Films that contain oxygen: ionisation energy and band gap

For 9 films that contain oxygen, the table reports the ionisation energy and band gap, computed at the HSE03 level in VASP. Structural relaxation was carried out separately, with r2SCAN, before the properties were computed.

<table>
<tr><th>crystal</th><th>crystal structure</th><th>film</th><th>ionisation energy (eV)</th><th>band gap (eV)</th></tr>
<tr><td>ScOF(010)</td><td>P2_1/c</td><td>7.7 Å</td><td>4.6</td><td>3.3</td></tr>
<tr><td>HfGeN2O(010)</td><td>Cc</td><td>12.3 Å</td><td>5.4</td><td>2.7</td></tr>
<tr><td>ZnO(110)</td><td>rock salt</td><td>7.6 Å</td><td>5.8</td><td>0.9</td></tr>
<tr><td>MgZnO2(11-20)</td><td>R3m</td><td>6.5 Å</td><td>6.4</td><td>3.3</td></tr>
<tr><td>Zn2AgBO4(100)</td><td>I-42m</td><td>9.5 Å</td><td>7.1</td><td>1.9</td></tr>
<tr><td>NbInO4(001)</td><td>P2/c</td><td>5.1 Å</td><td>7.8</td><td>3.8</td></tr>
<tr><td>BiVO4(001)</td><td>I4_1/a</td><td>11.6 Å</td><td>7.9</td><td>3.1</td></tr>
<tr><td>ZrHfTi2O8(100)</td><td>Imm2</td><td>10.1 Å</td><td>7.9</td><td>3.0</td></tr>
<tr><td>TiSiO4(010)</td><td>Cmmm</td><td>15.7 Å</td><td>8.4</td><td>2.1</td></tr>
</table>

The band gap ranges from 0.9 eV for ZnO(110) to 3.8 eV for NbInO4(001). In this table, the ionisation energy and the band gap show no clear relation.